The values of density, mean nearest-neighbour distance and band gap in the table come from PBEsol calculations in VASP 6.6.1 on 17 crystals of space group P6_3. The formula alone fixes the mean atomic mass, so the calculations do not affect it.

```
crystal    density (g/cm³)  mean nearest-neighbour distance (Å)  band gap (eV)  mean atomic mass (u)
CuIO3                  5.6                                 1.88            1.2                 47.69
SbI3                   5.3                                 2.91            1.0                125.62
AlI3O9                 5.2                                 1.84            3.1                 42.44
La3AgSiS7              4.9                                 2.42            1.8                 64.76
ScI3O9                 4.8                                 1.85            3.2                 43.82
Y3GaCdS7               4.6                                 2.49            2.1                 56.11
SbBr3                  4.4                                 2.60            2.0                 90.37
Si3Sb4                 4.3                                 2.63            0.0                 81.61
Y3AlCdS7               4.3                                 2.49            2.1                 52.54
NaIO3                  4.1                                 1.92            3.7                 39.58
YH3O3                  4.0                                 1.18            4.0                 19.99
KGaSnO4                3.9                                 1.99            2.3                 41.65
CsAlSiO4               3.7                                 1.86            4.7                 36.00
KGaGeO4                3.7                                 1.93            3.2                 35.06
SbCl3                  3.1                                 2.41            3.1                 57.03
RbNaBeF4               2.8                                 1.83            6.3                 27.64
KScSiO4                2.5                                 1.85            4.3                 25.16
```

- Of all entries, SbI3 has the largest mean nearest-neighbour distance, at 2.91 Å, and YH3O3 has the smallest, at 1.18 Å.
- Where the mean nearest-neighbour distance is larger, the mean atomic mass is usually higher too.
- An exception is KGaGeO4, whose mean nearest-neighbour distance of 1.93 Å is larger than that of ScI3O9 (1.85 Å), while its mean atomic mass, 35.06 u, is lower than that of ScI3O9, 43.82 u.
- KGaSnO4 and CuIO3 likewise break the pattern. KGaSnO4 shows the larger mean nearest-neighbour distance, 1.99 Å compared with 1.88 Å, but its mean atomic mass is lower, at 41.65 u compared with 47.69 u for CuIO3.
- Replacing the element by the next one down its group, as in SbCl3 2.41 Å, SbBr3 2.60 Å, SbI3 2.91 Å, increases the mean nearest-neighbour distance each time.